Crystals of three elements: linear thermal expansion coefficient at 300 K, density and entropy at 298 K

This table covers linear thermal expansion coefficient at 300 K, density and entropy at 298 K for 8 crystals of three elements. The numbers come from calculations. They were run in Quantum ESPRESSO 7.5 with PBEsol.

```json
[
  {"crystal": "ScAl2N3 (I-4m2)", "linear thermal expansion at 300 K (×10⁻⁶/K)": 3, "density (g/cm³)": 3.344, "entropy at 298 K (J/(K·mol of atoms))": 12.68},
  {"crystal": "SiSn3O8 (Immm)", "linear thermal expansion at 300 K (×10⁻⁶/K)": 5, "density (g/cm³)": 6.405, "entropy at 298 K (J/(K·mol of atoms))": 16.37},
  {"crystal": "Hf4C3N (Pm-3m)", "linear thermal expansion at 300 K (×10⁻⁶/K)": 6, "density (g/cm³)": 13.187, "entropy at 298 K (J/(K·mol of atoms))": 20.02},
  {"crystal": "Ti2BeRu (P4/mmm)", "linear thermal expansion at 300 K (×10⁻⁶/K)": 7, "density (g/cm³)": 6.337, "entropy at 298 K (J/(K·mol of atoms))": 23.46},
  {"crystal": "BaSnO3 (cubic perovskite)", "linear thermal expansion at 300 K (×10⁻⁶/K)": 10, "density (g/cm³)": 7.176, "entropy at 298 K (J/(K·mol of atoms))": 25.31},
  {"crystal": "Ca2SeS (P4/mmm)", "linear thermal expansion at 300 K (×10⁻⁶/K)": 15, "density (g/cm³)": 3.338, "entropy at 298 K (J/(K·mol of atoms))": 31.56},
  {"crystal": "Li2AgAu (Heusler)", "linear thermal expansion at 300 K (×10⁻⁶/K)": 29, "density (g/cm³)": 9.088, "entropy at 298 K (J/(K·mol of atoms))": 33.93},
  {"crystal": "K2HCl (P4/mmm)", "linear thermal expansion at 300 K (×10⁻⁶/K)": 40, "density (g/cm³)": 1.736, "entropy at 298 K (J/(K·mol of atoms))": 35.45}
]
```

There is no clear trend between the linear thermal expansion coefficient at 300 K and the density. High and low values are mixed. Among these crystals, Hf4C3N has the highest density. K2HCl has the lowest one.